**Computed surface energy, mean nearest-neighbour distance and band gap of films with (11-20) faces**

For 9 films with (11-20) faces, the surface energy, mean nearest-neighbour distance and band gap were obtained from PBEsol calculations carried out in VASP, and the results are compiled below.

\begin{tabular}{lrrrrr}
\hline
crystal & crystal structure & film & surface energy (J/m²) & mean nearest-neighbour distance (Å) & band gap (eV) \\
\hline
InAgSn(11-20) & P3m1 & 8.7 Å & 0.54 & 2.7897 & 0.000 \\
AlGa2SbAs2(11-20) & P3m1 & 4.1 Å & 0.50 & 2.4439 & 1.490 \\
Zn2HgTe3(11-20) & P3m1 & 8.8 Å & 0.24 & 2.6244 & 1.262 \\
LuZrHf2(11-20) & P-6m2 & 8.1 Å & 1.73 & 3.0279 & 0.000 \\
CuAgBr2(11-20) & R3m & 6.1 Å & 0.02 & 2.4295 & 1.443 \\
HfTaCN(11-20) & R3m & 9.5 Å & 3.18 & 2.1439 & 0.000 \\
ZnSnSb2(11-20) & R3m & 8.9 Å & 0.52 & 2.6737 & 0.000 \\
Sb(11-20) & R-3m & 19.5 Å & 0.49 & 2.8664 & 0.000 \\
MgSnSb2(11-20) & R3m & 4.6 Å & 0.38 & 2.7402 & 0.838 \\
\hline
\end{tabular}

The upper end of the surface energy range is occupied by HfTaCN(11-20) (3.18 J/m²) and the lower end by CuAgBr2(11-20) (0.02 J/m²). In most cases, the band gap is smaller where the surface energy is higher. An exception is provided by AlGa2SbAs2(11-20) and Zn2HgTe3(11-20): AlGa2SbAs2(11-20) has the higher surface energy (0.50 J/m² against 0.24 J/m²), yet its band gap is larger (1.490 eV against 1.262 eV).